### Calculated maximum atomic spin moment and degree of spin polarisation near the Fermi level for crystals that contain chromium

For 13 crystals that contain chromium, the table gives the maximum atomic spin moment and degree of spin polarisation near the Fermi level as calculated with PBE in VASP 6.6.1. Structures come from an earlier relaxation with PBEsol.

| crystal | max. spin moment of an atom (μB) | degree of spin polarisation (%) |
|---|---|---|
| CrCo3Si4 (R3) | 0.280 | 11.3 |
| MnCrP8 (C2) | 0.986 | 54.2 |
| ScCrGe2 (Cmcm) | 1.737 | 7.7 |
| CrO2 (P4_2/mnm) | 2.105 | 100.0 |
| MnCrAsP (P3m1) | 2.167 | 6.0 |
| Ba2VCrS6 (P-3m1) | 2.186 | 51.0 |
| Ti2Cr2MoN5 (R3m) | 2.550 | 24.8 |
| Cr2InCuSe6 (R3) | 2.581 | 55.1 |
| YCrGe2 (Cmcm) | 2.607 | 5.0 |
| NbCr2AlS6 (R3) | 2.617 | 72.6 |
| ZrCrN2 (P4/mmm) | 2.692 | 16.0 |
| Y2CrCoO6 (P-6m2) | 2.708 | 4.6 |
| NbCr2AlSe6 (R3) | 2.724 | 68.1 |

The degree of spin polarisation near the Fermi level ranges from 4.6 % for Y2CrCoO6 to 100.0 % for CrO2. Across these crystals, degree of spin polarisation near the Fermi level and maximum atomic spin moment do not follow each other in any clear way. The degree of spin polarisation near the Fermi level of MnCrP8 and of Cr2InCuSe6 is almost equal, 54.2 % and 55.1 %, yet the maximum atomic spin moment differs clearly, 0.986 μB against 2.581 μB.

Whether every one of these crystals can actually be made is not settled by such calculations. Some exist only on paper.